**Crystals that contain zirconium: formation energy, degree of spin polarisation near the Fermi level, maximum atomic spin moment and density of states near the Fermi level**

The table lists the formation energy, degree of spin polarisation near the Fermi level, maximum atomic spin moment and density of states near the Fermi level of 9 crystals that contain zirconium. All values were calculated with PBEsol in the unnamed plane-wave code.

| crystal | formation energy (eV/atom) | degree of spin polarisation (%) | max. spin moment of an atom (μB) | DOS within 0.2 eV of the Fermi level (states/eV per atom) |
|---|---|---|---|---|
| ZrHfCo4Ni4 (Cmmm) | −0.09 | 52 | 1.50 | 1.0 |
| ZrTiCoSi2 (I-4m2) | −0.66 | 32 | 0.59 | 1.0 |
| ZrCoF6 (Fm-3m) | −2.93 | 100 | 2.56 | 0.9 |
| ZrNbV2N4 (P4/mmm) | −1.26 | 18 | 0.39 | 0.7 |
| Zr3Co3SiGe2 (P-6) | −0.77 | 5 | 0.20 | 0.7 |
| Zr2VMo2N5 (R3m) | −1.07 | 1 | 0.48 | 0.5 |
| Zr2Ti2VN5 (Imm2) | −1.70 | 7 | 0.33 | 0.5 |
| ZrCrN2 (P-3m1) | −0.96 | 47 | 1.93 | 0.4 |
| ZrTi3CrN5 (I4mm) | −1.59 | 12 | 1.99 | 0.4 |

The largest maximum atomic spin moment in the table belongs to ZrCoF6, at 2.56 μB. The smallest belongs to Zr3Co3SiGe2, at 0.20 μB. As a rule, a higher degree of spin polarisation near the Fermi level goes with a larger maximum atomic spin moment in this table.

An exception is ZrHfCo4Ni4. Its degree of spin polarisation near the Fermi level of 52 % is higher than the 12 % of ZrTi3CrN5. Its maximum atomic spin moment of 1.50 μB is smaller than the 1.99 μB of ZrTi3CrN5. Zr2Ti2VN5 and Zr2VMo2N5 are another exception. Zr2Ti2VN5 has the higher degree of spin polarisation near the Fermi level, with 7 % against 1 %. Yet its maximum atomic spin moment of 0.33 μB is smaller than that of Zr2VMo2N5, which is 0.48 μB. Take the 3 crystals that contain vanadium. Their maximum atomic spin moments average 0.40 μB. The remaining crystals average 1.46 μB.